# Computed distance to the site's neighbours and density of states near the Fermi level of point defects in crystals that contain tantalum

The table below lists the distance to the site's neighbours and density of states near the Fermi level of 11 point defects in crystals that contain tantalum, all calculated with r2SCAN in the unnamed code.

| crystal | crystal structure | defect | mean distance to neighbours (Å) | DOS within 0.4 eV of the Fermi level (states/eV per atom) |
|---|---|---|---|---|
| Ti3Ta2Si3 | Ama2 | 25% Sc | 3.058 | 0.60 |
| Ta4AlC3 | P6_3/mmc | 12.5% Hg | 3.027 | 0.26 |
| TaAl3 | I4/mmm | In-doped, cell of 36 atoms | 2.872 | 0.17 |
| TiTa4Mo5 | P4/mmm | Hf-doped, cell of 40 atoms | 2.805 | 0.93 |
| Ti2Ta2VC5 | R-3m | 25% Pb | 2.662 | 0.29 |
| Ta2Nb3C5 | R-3m | Zr-doped, cell of 40 atoms | 2.284 | 0.33 |
| TaNbC2 | R-3m | V-doped, cell of 28 atoms | 2.207 | 0.32 |
| TaWN2 | Pmm2 | 8.33% C | 2.192 | 0.34 |
| TaC | rock salt | 3.7% Al | 2.179 | 0.28 |
| Ti4TaAl2C3 | R3m | B-doped, cell of 40 atoms | 2.159 | 0.34 |
| TaSi5C6 | P3m1 | B-doped, cell of 48 atoms | 1.930 | 0.18 |

No clear relation between the density of states near the Fermi level and the distance to the site's neighbours is apparent in this table. Splitting the table by whether the crystals contain carbon gives mean distances to the site's neighbours of 2.350 Å for those 7 and 2.732 Å for the rest.